For 13 crystals that contain oxygen we list here the maximum zone-centre phonon frequency without LO shift and band gap, which were obtained from calculations with PBEsol, carried out in VASP.

```
crystal	structure	max. phonon at Γ, no LO shift (cm⁻¹)	band gap (eV)
LiTa2HO6	R3	1173.98	3.495
NaHfTiBiO6	F-43m	886.89	1.262
Ca2ZrSnO6	Fm-3m	865.98	3.703
CaTiO3	R3c	814.31	2.768
ZrTiO4	Cmmm	784.15	2.110
GaIn2Cu3O6	P-3m1	718.32	0.396
MgO	Pm-3n	686.15	2.838
HfNbO4	P-4m2	657.09	0.000
ZrNbO4	P-4m2	642.31	0.000
Ba2NaClO6	Fm-3m	634.82	0.879
In2O3	R3m	593.16	0.512
Cs2Rb2Br2O	I4/mmm	231.65	0.344
SnPb3O	Pm-3m	100.94	0.000
```

Comparing the band gap with the maximum zone-centre phonon frequency without LO shift, one finds that the two mostly rise together, a larger band gap going with a higher maximum zone-centre phonon frequency without LO shift in most of the table. Compare MgO and NaHfTiBiO6. Although the band gap of MgO is larger (2.838 eV against 1.262 eV), its maximum zone-centre phonon frequency without LO shift (686.15 cm⁻¹) is lower than the 886.89 cm⁻¹ of NaHfTiBiO6.